The band gaps shown here for 16 crystals that contain bromine were not measured but calculated, with PBE0@PBE as implemented in GPAW 26.7.0. Before these calculations, the structures were relaxed with r2SCAN. The mean atomic mass required no calculation of the crystal and was obtained from the formula alone.

| crystal | structure | mean atomic mass (u) | band gap (eV) |
|---|---|---|---|
| CsSnIBr2 | P4/mmm | 107.67 | 1.55 |
| Rb2SnI4BrCl | I4mm | 101.40 | 1.97 |
| ZnCd2Br4F2 | Immm | 71.98 | 3.66 |
| CsCdBr3 | cubic perovskite | 97.01 | 2.46 |
| K2TeBr6 | Fm-3m | 76.14 | 3.19 |
| CsNaGe2Br6 | Pm | 78.06 | 4.60 |
| Mg4PBr5 | P-62m | 52.77 | 3.64 |
| K2PtBr6 | Fm-3m | 83.63 | 2.78 |
| LaCBrN2 | P2_1/m | 51.77 | 6.03 |
| K2PdBr4 | P4/mmm | 72.03 | 3.27 |
| K2SnI4BrCl | I4mm | 91.10 | 2.00 |
| RbBr | rock salt | 82.69 | 6.17 |
| CaBrCl | P2_12_12 | 51.81 | 6.97 |
| Ca6Bi3Br2Cl | P31m | 88.56 | 2.23 |
| CsCaBr3 | P6_3/mmc | 82.54 | 6.39 |
| CsCdBr3 | P6_3/mmc | 97.01 | 4.79 |

Of the crystals in the table, CaBrCl had the largest band gap, at 6.97 eV, and CsSnIBr2 the smallest, at 1.55 eV. A tendency was apparent for the mean atomic mass to be lower in crystals whose band gap was larger.

A comparison of RbBr and Mg4PBr5 gave a contrary result: RbBr had a larger band gap (6.17 eV, against 3.64 eV for Mg4PBr5), but its mean atomic mass was higher (82.69 u, against 52.77 u). Averaged over the 3 crystals that contain tin, the band gap was 1.84 eV, compared with 4.32 eV for the remaining crystals.